### Films with (100) faces: calculated surface energy and mean nearest-neighbour distance

Calculated values of surface energy and mean nearest-neighbour distance are given below for 12 films with (100) faces. All were obtained with MACE-MPA-0 in MACE.

| crystal | crystal structure | film | surface energy (J/m²) | mean nearest-neighbour distance (Å) |
|---|---|---|---|---|
| LaAgSb2(100) | P4/nmm | 6.6 Å | 0.9 | 2.97 |
| SnPbTeSe(100) | P4/nmm | 6.6 Å | 0.3 | 2.86 |
| V8Au(100) | I4/mmm | 13.3 Å | 2.6 | 2.52 |
| CoCu2(100) | C2/m | 12.2 Å | 1.8 | 2.49 |
| Fe3Co2Pd(100) | Cmmm | 8.0 Å | 1.9 | 2.47 |
| CoIrSiGe(100) | P2_1 | 9.4 Å | 1.3 | 2.41 |
| GaNiPdAs(100) | Pmn2_1 | 5.2 Å | 1.0 | 2.39 |
| FeNi(100) | P4/nmm | 3.7 Å | 2.4 | 2.38 |
| HfNi2Si2(100) | I4/mmm | 5.6 Å | 2.1 | 2.36 |
| Ni2SiGe(100) | Pmn2_1 | 5.1 Å | 1.6 | 2.30 |
| BaSrZr2O6(100) | I-42m | 11.6 Å | 1.0 | 2.17 |
| SiO2(100) | I4_1/amd | 7.0 Å | 0.9 | 1.71 |

A clear connection between the mean nearest-neighbour distance and the surface energy is not apparent in these data. Nearly equal values of the mean nearest-neighbour distance are found for GaNiPdAs(100) and FeNi(100) (2.39 Å, 2.38 Å), but the surface energy is clearly different (1.0 J/m² against 2.4 J/m²). Of the crystals listed, V8Au(100) has the highest surface energy, at 2.6 J/m², and SnPbTeSe(100) the lowest, at 0.3 J/m².